Listed below are 9 crystals of space group Fd-3m that contain nitrogen together with their density and volume per atom, as calculated in UPET 0.3.1 at the PET-MAD-S 1.6 level. We include the mean atomic mass for comparison, but it is derived from the formula rather than from the calculations.

| crystal | mean atomic mass (u) | density (g/cm³) | volume per atom (Å³) |
|---|---|---|---|
| WN2 | 70.62 | 4.550 | 25.8 |
| Zr2CN | 52.12 | 6.874 | 12.6 |
| Sn3N4 | 58.88 | 7.419 | 13.2 |
| CsW2N6 | 64.96 | 6.094 | 17.7 |
| ZrNbN2 | 53.04 | 7.671 | 11.5 |
| Hf3N4 | 84.50 | 10.726 | 13.1 |
| Ge3N4 | 39.13 | 6.582 | 9.9 |
| Si3N4 | 20.04 | 4.037 | 8.2 |
| Zr3N4 | 47.10 | 5.771 | 13.6 |

The largest volume per atom in the table belongs to WN2, at 25.8 Å³, and the smallest to Si3N4, at 8.2 Å³. There is a tendency, rather than a strict rule, for a larger volume per atom to accompany a higher mean atomic mass. The trend does not hold for CsW2N6 and Hf3N4. Although the volume per atom of CsW2N6 is larger (17.7 Å³ against 13.1 Å³), its mean atomic mass of 64.96 u is lower than the 84.50 u of Hf3N4. The tendency fails too for Zr3N4 relative to ZrNbN2. The volume per atom of Zr3N4 is larger (13.6 Å³ and 11.5 Å³ respectively), but its mean atomic mass is lower (47.10 u and 53.04 u respectively). Down the group, the volume per atom climbs steadily: Si3N4 8.2 Å³, Ge3N4 9.9 Å³, Sn3N4 13.2 Å³.